Films with (010) faces: minimum direct gap, ionisation energy and electron affinity

The table below gives the minimum direct gap, ionisation energy and electron affinity of 14 films with (010) faces, calculated with PBE in GPAW. These calculations start from structures that had already been relaxed with PBEsol.

\begin{tabular}{lrrrrr}
\hline
crystal & crystal structure & film & minimum direct gap (eV) & ionisation energy (eV) & electron affinity (eV) \\
\hline
Na2Zn2S3(010) & P2\_1/c & 10.6 Å & 2.394 & 4.970 & 2.576 \\
AlBN2(010) & Pmc2\_1 & 5.0 Å & 1.966 & 5.163 & 3.221 \\
AlGaInP3(010) & Cm & 5.9 Å & 0.867 & 5.454 & 4.885 \\
GaInAsP(010) & Pm & 14.2 Å & 1.062 & 4.946 & 3.885 \\
Li2AgCl3(010) & Immm & 5.2 Å & 3.235 & 5.782 & 2.642 \\
ScInN2(010) & – & 9 Å, Sc at the surface & 1.913 & 4.101 & 2.671 \\
Zn5SeS4(010) & Cm & 5.7 Å & 2.463 & 5.924 & 3.581 \\
Hg2SeS(010) & Cm & 10.6 Å & 0.753 & 5.416 & 4.664 \\
InAlN2(010) & – & 12 Å, In at the surface & 1.171 & 5.144 & 4.126 \\
PbF2(010) & Pnma & 3.9 Å & 4.564 & 6.494 & 1.931 \\
PdPtSe4(010) & P2\_1/c & 11.8 Å & 0.420 & 4.547 & 4.378 \\
GaAlN2(010) & Pmc2\_1 & 16.3 Å & 2.531 & 5.811 & 3.398 \\
MgCdSe2(010) & Pmn2\_1 & 8.5 Å & 2.159 & 6.121 & 3.962 \\
Mg2Zn2Te3S(010) & Cm & 10.6 Å & 2.108 & 5.495 & 3.388 \\
\hline
\end{tabular}

Crystals with a larger minimum direct gap tend to have a smaller electron affinity. For Zn5SeS4(010) and ScInN2(010), the relation is reversed. The minimum direct gap of Zn5SeS4(010) is larger (2.463 eV against 1.913 eV), but its electron affinity is larger (3.581 eV against 2.671 eV). Taking only the 4 crystals that contain selenium, the electron affinity averages 4.146 eV. The remaining crystals average 3.272 eV.